Effective electron masses for a set of crystals that contain gallium

Calculated effective electron masses are tabulated for 9 crystals that contain gallium. Calculations were done with PBE+D3(BJ) in GPAW 26.7.0. Structures were relaxed beforehand with PBEsol, not with the method used here. Mean atomic masses are taken from the formulas, not from the calculations.

| crystal | structure | electron mass (mₑ) | mean atomic mass (u) |
|---|---|---|---|
| Li3AlGa2O6 | C2/m | 0.447 | 23.60 |
| LiGaS2 | P-3m1 | 0.409 | 35.20 |
| SrGa2As2 | P2_1/c | 0.317 | 75.38 |
| GaAlN2 | P3m1 | 0.246 | 31.18 |
| AlGaIn2O6 | Cm | 0.232 | 42.23 |
| ZnGa2Se4 | I-4 | 0.139 | 74.39 |
| Ga2HgSe4 | I-4 | 0.114 | 93.70 |
| Al2Ga2InSb5 | C2 | 0.038 | 91.70 |
| AlGa2In2As5 | P1 | 0.031 | 77.07 |

Of all entries, Li3AlGa2O6 has the largest effective electron mass (0.447 mₑ) and AlGa2In2As5 the smallest (0.031 mₑ). A tendency is seen: as the mean atomic mass rises, the effective electron mass mostly falls. Against this trend, the effective electron mass of SrGa2As2 (0.317 mₑ) is larger than that of AlGaIn2O6 (0.232 mₑ), even though the mean atomic mass of SrGa2As2 (75.38 u) is higher than that of AlGaIn2O6 (42.23 u). Averaged over the 3 crystals that contain indium, the effective electron mass is 0.100 mₑ. Over the remaining crystals it is 0.279 mₑ.